**Volume per atom, maximum atomic spin moment and formation energy of crystals that contain cobalt**

The following table contains calculated values: the volume per atom, maximum atomic spin moment and formation energy of 9 crystals that contain cobalt, obtained with PBE+U in VASP. Of the quantities listed, only the mean atomic mass is obtained from the formula rather than from the calculations.

```
crystal     structure  volume per atom (Å³)  max. spin moment of an atom (μB)  mean atomic mass (u)  formation energy (eV/atom)
CdCoRhO4         Pnma                  10.4                              0.00                 48.32                       −1.21
CoPtIr2O6        P2/m                  11.5                              2.70                 73.44                       −1.08
Co3AsO7           R3m                  11.9                              2.98                 33.06                       −1.35
NaCoNiF6       P4_2nm                  12.2                              3.25                 28.29                       −2.44
CdCo2As2O8       Fddd                  13.4                              2.71                 39.09                       −1.54
Tl4Fe3CoO8         P2                  13.8                              4.26                 73.25                       −1.17
Ba3CaCo2O6         Cm                  16.6                              2.55                 55.49                       −2.39
Eu2YCo           Pnma                  30.7                              6.80                112.94                        0.08
Eu4CoSn         F-43m                  31.8                              6.86                130.91                       −0.10
```

The volume per atom ranges from 10.4 Å³ for CdCoRhO4 to 31.8 Å³ for Eu4CoSn. A tendency can be seen in the table: a larger volume per atom mostly comes with a larger maximum atomic spin moment.

Compare Ba3CaCo2O6 with Co3AsO7. The volume per atom is larger for Ba3CaCo2O6 (16.6 Å³, against 11.9 Å³), while the maximum atomic spin moment of Ba3CaCo2O6 is smaller (2.55 μB, against 2.98 μB). For the 6 crystals that contain oxygen, the volume per atom averages 12.9 Å³, against 24.9 Å³ for the other crystals.